This memo covers 14 point defects in crystals that contain aluminium. For each, maximum shift of a host atom and defect formation energy were calculated with PBE, using VASP 6.6.1.

```
crystal      crystal structure                                                       defect  max. shift of a host atom (Å)  defect formation energy (eV)
Al2InP3                   P3m1                   Al vacancy (site 2 of 2), cell of 23 atoms                            0.1                          4.66
AlInO3                     R3c                          In-on-Al antisite, cell of 40 atoms                            0.2                          4.41
Al3PN2                    P3m1             P-on-Al antisite (next to 3 N), cell of 24 atoms                            0.5                          4.31
GaAlP2                     R3m   Ga-on-P antisite (next to 1 Al and 3 Ga), cell of 28 atoms                            0.1                          2.96
AlInAsP                    R3m                            Al interstitial, cell of 29 atoms                            0.5                          2.77
Al2Ga4Sb3P3              P-4m2          P vacancy (next to 2 Al and 2 Ga), cell of 23 atoms                            1.1                          2.71
Al6As3PN2                 P31m                          Al-on-As antisite, cell of 36 atoms                            0.4                          2.55
ScAlSb2                    R3m  Al-on-Sb antisite (next to 3 Al and 1 Sc), cell of 28 atoms                            0.5                          2.37
AlGa2P3                   C2/m                            Al interstitial, cell of 25 atoms                            2.6                          1.89
HfTaAlC                  P-3m1                          Al-on-Ta antisite, cell of 32 atoms                            0.0                          1.85
Al5CuWMo                P4/mmm                          Mo-on-Cu antisite, cell of 32 atoms                            0.1                          1.54
Al3Ga2Sb4As                R3m                            Al interstitial, cell of 31 atoms                            2.6                          1.52
AlGa2As3                  P3m1            Al-on-Ga antisite (site 2 of 2), cell of 24 atoms                            0.0                         −0.28
AlIn2N3                   P3m1                             F interstitial, cell of 37 atoms                            1.2                         −1.39
```

The defect formation energy ranges from −1.39 eV for the F interstitial in AlIn2N3 to 4.66 eV for the Al vacancy in Al2InP3. The defect formation energy does not follow the maximum shift of a host atom in any clear way in this set. For crystals that contain phosphorus (7 of them), the average defect formation energy is 3.12 eV. For the others it is 1.43 eV. The defects are neutral. Their energies are for atoms exchanged with the pure elements.